**Density of states near the Fermi level, change in volume per atom and distance to the site's neighbours across point defects in crystals that contain titanium**

The table lists the density of states near the Fermi level, change in volume per atom and distance to the site's neighbours of 12 point defects in crystals that contain titanium, calculated with PBE in Quantum ESPRESSO.

| crystal | crystal structure | defect | DOS within 0.4 eV of the Fermi level (states/eV per atom) | change in volume (%) | mean distance to neighbours (Å) |
|---|---|---|---|---|---|
| Ti2Ta2NbC5 | R3m | 25% Hf | 0.283 | 1.2 | 2.2809 |
| LiTiO2 | P4/mmm | F-doped, cell of 32 atoms | 0.339 | 1.0 | 2.1773 |
| ZrHfTi2N4 | I-4m2 | Bi-doped, cell of 32 atoms | 0.398 | 4.2 | 2.3674 |
| Ti4Si7Ge | C2 | 7.14% Al | 0.406 | 1.1 | 2.8609 |
| Ti5C2N3 | I4/mmm | 20% W | 0.411 | 1.3 | 2.1566 |
| TiNb3N4 | P-6m2 | 6.25% C | 0.420 | 0.3 | 2.2286 |
| TiN | rock salt | S-doped, cell of 32 atoms | 0.432 | 3.8 | 2.3389 |
| Ti3NbCN3 | R3m | 16.7% O | 0.464 | 0.6 | 2.2170 |
| ZrTiN2 | P4/mmm | 25% O | 0.527 | 0.5 | 2.2497 |
| Ti4C3 | R-3m | N-doped, cell of 28 atoms | 0.602 | -0.6 | 2.2028 |
| Zr3Ti2Si3 | P6_3/mcm | Nb-doped, cell of 32 atoms | 0.636 | -0.9 | 3.1031 |
| Ti2C | R-3m | O-doped, cell of 36 atoms | 0.685 | -0.6 | 2.1200 |

The largest change in volume per atom belongs to Bi-doped ZrHfTi2N4 at 4.2 %, the smallest change in volume per atom to Nb-doped Zr3Ti2Si3 at -0.9 %. Where the density of states near the Fermi level is higher, the change in volume per atom is usually smaller. S-doped TiN goes against this: its density of states near the Fermi level is higher than that of F-doped LiTiO2 (0.432 states/eV per atom against 0.339 states/eV per atom), yet its change in volume per atom is larger (3.8 % against 1.0 %). A further exception: with 0.398 states/eV per atom against 0.283 states/eV per atom, Bi-doped ZrHfTi2N4 has a higher density of states near the Fermi level than Ti2Ta2NbC5 with 25% Hf, yet a larger change in volume per atom (4.2 % against 1.2 %). The change in volume per atom averages 1.8 % among the 6 crystals that contain nitrogen and 0.2 % among the rest.